The table below gives the mean nearest-neighbour distance, electron affinity and ionisation energy of 9 sheets that contain hafnium, all calculated with rVV10 in the unnamed plane-wave code.

| crystal | form | mean nearest-neighbour distance (Å) | electron affinity (eV) | ionisation energy (eV) |
|---|---|---|---|---|
| HfW2O8 | 3 layers | 1.8131 | 5.388 | 9.046 |
| HfSn3S8 | 2 layers | 2.6011 | 6.060 | 6.806 |
| Zr2Hf3SeS9 | single layer | 2.5789 | 5.297 | 6.331 |
| ZrHf2Se4S2 | single layer | 2.6286 | 5.127 | 5.870 |
| HfTiSe2S2 | single layer | 2.5274 | 5.569 | 5.671 |
| Hf2TiSe4S2 | 2 layers | 2.5850 | 5.488 | 5.671 |
| HfSe2 | 4 layers | 2.7062 | 5.230 | 5.649 |
| HfTiGe2Te8 | 2 layers | 2.7677 | 4.449 | 4.799 |
| HfIn2Se3 | single layer | 2.7941 | 3.765 | 4.276 |

HfW2O8 has the highest ionisation energy in the table (9.046 eV). The lowest ionisation energy belongs to HfIn2Se3 (4.276 eV). In most cases, the crystal with the larger mean nearest-neighbour distance has the lower ionisation energy.

Compare HfSn3S8 with HfTiSe2S2: mean nearest-neighbour distance 2.6011 Å against 2.5274 Å, ionisation energy 6.806 eV against 5.671 eV. The mean nearest-neighbour distance of HfSn3S8 is larger, and still its ionisation energy is higher. Averaged over the 6 crystals that contain selenium, the ionisation energy is 5.578 eV, against 6.884 eV for the rest.